The following table gives calculated volume per atom, formation energy and Young's modulus for 11 crystals of space group I4mm. The calculations used SevenNet-l3i5 and were carried out with SevenNet. The mean atomic mass is determined by the formula and is therefore independent of the method used.

```json
[
  {"crystal": "AlAgPtRu2", "volume per atom (Å³)": 15.1, "formation energy (eV/atom)": -0.08, "Young's modulus (GPa)": 99.85, "mean atomic mass (u)": 106.41},
  {"crystal": "MoSiGe", "volume per atom (Å³)": 14.6, "formation energy (eV/atom)": -0.30, "Young's modulus (GPa)": 223.13, "mean atomic mass (u)": 65.55},
  {"crystal": "Hf2MnCo", "volume per atom (Å³)": 15.7, "formation energy (eV/atom)": -0.35, "Young's modulus (GPa)": 71.46, "mean atomic mass (u)": 117.71},
  {"crystal": "HfVNi4Pd2Ge4", "volume per atom (Å³)": 14.1, "formation energy (eV/atom)": -0.45, "Young's modulus (GPa)": 81.28, "mean atomic mass (u)": 80.63},
  {"crystal": "CoNiIrSi6", "volume per atom (Å³)": 13.8, "formation energy (eV/atom)": -0.48, "Young's modulus (GPa)": 94.35, "mean atomic mass (u)": 53.15},
  {"crystal": "Al3FeCo2Ni2", "volume per atom (Å³)": 11.9, "formation energy (eV/atom)": -0.49, "Young's modulus (GPa)": 153.21, "mean atomic mass (u)": 46.51},
  {"crystal": "TiTaNbC3", "volume per atom (Å³)": 11.0, "formation energy (eV/atom)": -0.72, "Young's modulus (GPa)": 431.07, "mean atomic mass (u)": 59.63},
  {"crystal": "Ti2VCN2", "volume per atom (Å³)": 9.5, "formation energy (eV/atom)": -1.26, "Young's modulus (GPa)": 362.51, "mean atomic mass (u)": 31.12},
  {"crystal": "CsLaIrO4", "volume per atom (Å³)": 15.5, "formation energy (eV/atom)": -1.69, "Young's modulus (GPa)": 71.43, "mean atomic mass (u)": 75.43},
  {"crystal": "BaSrIrO4", "volume per atom (Å³)": 15.1, "formation energy (eV/atom)": -1.89, "Young's modulus (GPa)": 130.35, "mean atomic mass (u)": 68.74},
  {"crystal": "Ba3SrCl4F4", "volume per atom (Å³)": 23.4, "formation energy (eV/atom)": -3.30, "Young's modulus (GPa)": 41.85, "mean atomic mass (u)": 59.78}
]
```

The Young's modulus ranges from 41.85 GPa for Ba3SrCl4F4 to 431.07 GPa for TiTaNbC3. Crystals with a higher Young's modulus tend to have a smaller volume per atom, although the relation is not strict. The tendency does not hold for BaSrIrO4 and HfVNi4Pd2Ge4. Although the Young's modulus of BaSrIrO4 is higher (130.35 GPa compared with 81.28 GPa), its volume per atom, 15.1 Å³, is larger than that of HfVNi4Pd2Ge4, 14.1 Å³.